Calculated lattice parameter a and density for crystals of space group Pm-3m that contain nitrogen

This table covers 11 crystals of space group Pm-3m that contain nitrogen. The columns give lattice parameter a and density, calculated with PET-MAD-S 1.6 using UPET. Unlike the other columns, the mean atomic mass follows from the formula and was not calculated.

\begin{tabular}{lrrr}
\hline
crystal & a (Å) & density (g/cm³) & mean atomic mass (u) \\
\hline
Sr3BiN & 5.221 & 5.7 & 97.2 \\
Hg3NF3 & 4.818 & 10.0 & 96.1 \\
Hf4CN3 & 4.560 & 13.5 & 96.0 \\
Y3CuN & 4.736 & 5.4 & 68.9 \\
LuY3N4 & 4.866 & 7.2 & 62.2 \\
Zr3NbN4 & 4.559 & 7.4 & 52.8 \\
Zr4CN3 & 4.626 & 7.0 & 52.4 \\
Sc3AlN & 4.404 & 3.4 & 35.2 \\
Ti4CN3 & 4.267 & 5.2 & 30.7 \\
Sc3TiN4 & 4.420 & 4.6 & 29.8 \\
Be3NF3 & 3.632 & 3.4 & 14.0 \\
\hline
\end{tabular}

Crystals with a larger lattice parameter a mostly have a higher mean atomic mass as well. LuY3N4 and Hf4CN3 go against the tendency. The lattice parameter a is larger for LuY3N4, at 4.866 Å against 4.560 Å. Its mean atomic mass is still lower, at 62.2 u against 96.0 u. The lattice parameter a ranges from 3.632 Å for Be3NF3 to 5.221 Å for Sr3BiN.